**Crystals that contain indium: degree of spin polarisation near the Fermi level and formation energy**

The 8 crystals that contain indium in the table below were treated with PBEsol in CP2K 2026.2, and their calculated degree of spin polarisation near the Fermi level and formation energy are listed. The mean atomic mass is not a calculated quantity but follows directly from the chemical formula.

| crystal | degree of spin polarisation (%) | formation energy (eV/atom) | mean atomic mass (u) |
|---|---|---|---|
| MnInH3 (R3m) | 16 | 0.19 | 34.56 |
| In2NiCl4 (I4/mmm) | 17 | -0.75 | 61.45 |
| Cs2InCoF6 (Fm-3m) | 92 | -2.24 | 55.36 |
| InCo2Cu (Cm) | 60 | 0.25 | 74.06 |
| LaInNi2O6 (R3) | 16 | -1.65 | 46.71 |
| Cr2InCuSe6 (R3) | 53 | -0.36 | 75.62 |
| TiGa2InSb4 (Pmm2) | 87 | 0.05 | 98.65 |
| Li4In2CoPd (R3m) | 25 | -0.24 | 52.84 |

Crystals with a higher degree of spin polarisation near the Fermi level generally have a higher mean atomic mass as well. The comparison of Cs2InCoF6 with Cr2InCuSe6 runs counter to this trend. Although Cs2InCoF6 has the higher degree of spin polarisation near the Fermi level of the two (92 % against 53 %), its mean atomic mass is lower (55.36 u against 75.62 u).